Below you'll find the electron affinity and mean nearest-neighbour distance of 11 films that contain aluminium. Everything was calculated in GPAW at the PBE level.

<table>
<tr><th>crystal</th><th>crystal structure</th><th>film</th><th>electron affinity (eV)</th><th>mean nearest-neighbour distance (Å)</th></tr>
<tr><td>AlInO3(001)</td><td>C2/m</td><td>17.6 Å</td><td>5.32</td><td>1.85</td></tr>
<tr><td>AlN(001)</td><td>rock salt</td><td>4.0 Å</td><td>2.06</td><td>2.04</td></tr>
<tr><td>Al2AsP(010)</td><td>Cm</td><td>4.0 Å</td><td>3.73</td><td>2.34</td></tr>
<tr><td>AlInP2(11-20)</td><td>R3m</td><td>6.1 Å</td><td>4.79</td><td>2.40</td></tr>
<tr><td>GaAlAs2(100)</td><td>P-4m2</td><td>10.2 Å</td><td>4.31</td><td>2.47</td></tr>
<tr><td>Al2Ga3As5(11-20)</td><td>R3m</td><td>6.1 Å</td><td>4.80</td><td>2.48</td></tr>
<tr><td>Al2SbAs(11-20)</td><td>R3m</td><td>8.5 Å</td><td>4.13</td><td>2.52</td></tr>
<tr><td>AlGaInAs3(010)</td><td>Imm2</td><td>6.2 Å</td><td>4.69</td><td>2.52</td></tr>
<tr><td>AlIn2As3(100)</td><td>I-4m2</td><td>8.5 Å</td><td>3.99</td><td>2.57</td></tr>
<tr><td>AlCu3(111)</td><td>Cu3Au type</td><td>4.3 Å</td><td>4.68</td><td>2.61</td></tr>
<tr><td>AlSb(110)</td><td>zinc blende</td><td>13.2 Å</td><td>4.13</td><td>2.68</td></tr>
</table>

There's no obvious trend connecting electron affinity with mean nearest-neighbour distance in these data. AlSb(110) has the largest mean nearest-neighbour distance here, 2.68 Å. At the other end is AlInO3(001), with 1.85 Å.